For each of 9 single layers, the table lists the ionisation energy and electron affinity. These are computed values, obtained with PBE+U as implemented in VASP 6.6.1. The crystal structures had been relaxed with PBEsol before these calculations.

```
crystal    ionisation energy (eV)  electron affinity (eV)
MoO3                        8.467                    6.56
ZnCdF4                      9.046                    4.68
MnCdCl4                     7.279                    3.61
CoBrCl                      6.485                    3.93
MoS3                        6.115                    5.55
Cr4S3Br4O                   6.481                    5.47
ZrMo2O8                     8.796                    5.33
FeBrCl                      6.489                    4.04
CuBrCl                      6.697                    5.70
```

Knowing the electron affinity of a crystal in this table tells little about its ionisation energy. The mean ionisation energy is 6.538 eV for the 4 crystals that contain bromine and 7.941 eV for all others.